Volume per atom and density in crystals of space group Cmcm that contain selenium

For 12 crystals of space group Cmcm that contain selenium I computed the volume per atom and density using PBE as implemented in VASP. The values are collected below. I did not calculate the mean atomic mass. It comes from the chemical formula alone.

| crystal | volume per atom (Å³) | density (g/cm³) | mean atomic mass (u) |
|---|---|---|---|
| H2Se | 25.0 | 1.796 | 27.0 |
| Sc5SbSe2 | 20.6 | 5.075 | 63.1 |
| YMg2CdSe | 26.2 | 4.167 | 65.8 |
| Se | 29.2 | 4.492 | 79.0 |
| ZrPd2Se5 | 24.9 | 5.817 | 87.4 |
| Sn3Se2S | 27.0 | 5.604 | 91.0 |
| PdSn2Se5 | 28.6 | 5.367 | 92.3 |
| Nb2WSe5 | 25.9 | 6.121 | 95.6 |
| In2PtSe5 | 28.1 | 6.048 | 102.4 |
| SnPb2Se3 | 29.5 | 7.231 | 128.3 |
| PbSe | 30.2 | 7.873 | 143.1 |
| Pb3Te2Se | 33.8 | 7.837 | 159.3 |

Of all entries, PbSe comes out with the highest density (7.873 g/cm³), while H2Se has the lowest (1.796 g/cm³). On the whole, the density is higher where the mean atomic mass is higher. Compare PdSn2Se5 with ZrPd2Se5: the first has the higher mean atomic mass (92.3 u against 87.4 u) and still the lower density (5.367 g/cm³ against 5.817 g/cm³). Although the atoms of PdSn2Se5 are heavier than those of ZrPd2Se5, PdSn2Se5 is the less dense crystal. Its volume per atom, 28.6 Å³, is large enough compared with 24.9 Å³ to outweigh the extra mass. For the 3 entries that contain lead, the mean density comes to 7.647 g/cm³, compared with 4.943 g/cm³ for all others.